**Calculated c-axis lattice thermal conductivity at 300 K and maximum zone-centre phonon frequency without LO shift of crystals that contain oxygen**

The table holds calculated c-axis lattice thermal conductivity at 300 K and maximum zone-centre phonon frequency without LO shift of 9 crystals that contain oxygen. Method: PBEsol. Program: VASP 6.6.1.

```
crystal    structure  c-axis lattice thermal conductivity at 300 K (W/(m K))  max. phonon at Γ, no LO shift (cm⁻¹)
LaBi2ClO4     P4/mmm                                                     0.9                                   506
Bi2SeO2       I4/mmm                                                     1.4                                   433
LaClO         P4/nmm                                                     2.1                                   461
AlNO4            I-4                                                     5.7                                   941
NaCoO2          R-3m                                                    13.0                                   577
Mg4ZnO5       I4/mmm                                                    15.3                                   629
TiGeO4         I-4m2                                                    15.3                                   743
InCuO2      P6_3/mmc                                                    33.5                                   710
BeO         P4_2/mnm                                                   305.7                                   967
```

A higher maximum zone-centre phonon frequency without LO shift mostly goes with a higher c-axis lattice thermal conductivity at 300 K. AlNO4 and Mg4ZnO5 break the trend. The maximum zone-centre phonon frequency without LO shift is higher for AlNO4 (941 cm⁻¹) than for Mg4ZnO5 (629 cm⁻¹). The c-axis lattice thermal conductivity at 300 K is lower for AlNO4 (5.7 W/(m K)) than for Mg4ZnO5 (15.3 W/(m K)).